**Crystals that contain nitrogen: calculated minimum direct gap and volume per atom**

The table below lists the minimum direct gap and volume per atom of 16 crystals that contain nitrogen, all calculated with LDA in VASP.

| crystal | structure | minimum direct gap (eV) | volume per atom (Å³) |
|---|---|---|---|
| Li3N | P6_3/mmc | 2.10 | 7.973 |
| AlGaBN3 | P3m1 | 3.62 | 9.066 |
| GaNO4 | P3_121 | 4.36 | 9.605 |
| Li2ZrN2 | P-3m1 | 2.34 | 9.731 |
| Ge3N4 | Fd-3m | 2.17 | 9.759 |
| Sc4GaN5 | R-3m | 1.18 | 10.564 |
| GaAlN2 | Pmc2_1 | 3.21 | 10.684 |
| AlGa4N5 | R3m | 2.24 | 10.934 |
| Sc3AlIn2N6 | C2/m | 0.82 | 10.972 |
| YScGa2N4 | P4mm | 0.33 | 11.116 |
| InN | rock salt | 1.16 | 12.267 |
| Hf5SiN8 | I-4 | 1.78 | 12.329 |
| CaMg2N2 | P-3m1 | 2.41 | 12.593 |
| Li5InTeN2 | P4/mmm | 0.94 | 15.647 |
| Cs2Zn3SeN2 | P6/mmm | 0.60 | 27.335 |
| Cs2Mg3SN2 | P6/mmm | 0.28 | 30.225 |

Of the crystals in the table, Cs2Mg3SN2 has the largest volume per atom, at 30.225 Å³, and Li3N the smallest, at 7.973 Å³. As a rule, crystals with a larger volume per atom tend to have a smaller minimum direct gap, though the tendency is not strict. A counterexample is provided by CaMg2N2 and Sc4GaN5. With a volume per atom of 12.593 Å³, CaMg2N2 lies above Sc4GaN5 at 10.564 Å³, but its minimum direct gap, at 2.41 eV, is larger than the 1.18 eV found for Sc4GaN5. Although GaNO4 and Ge3N4 share nearly the same volume per atom (9.605 Å³ versus 9.759 Å³), they differ clearly in minimum direct gap, at 4.36 eV and 2.17 eV. The calculated densities are likely slightly too high, because LDA usually gives volumes slightly smaller than measured.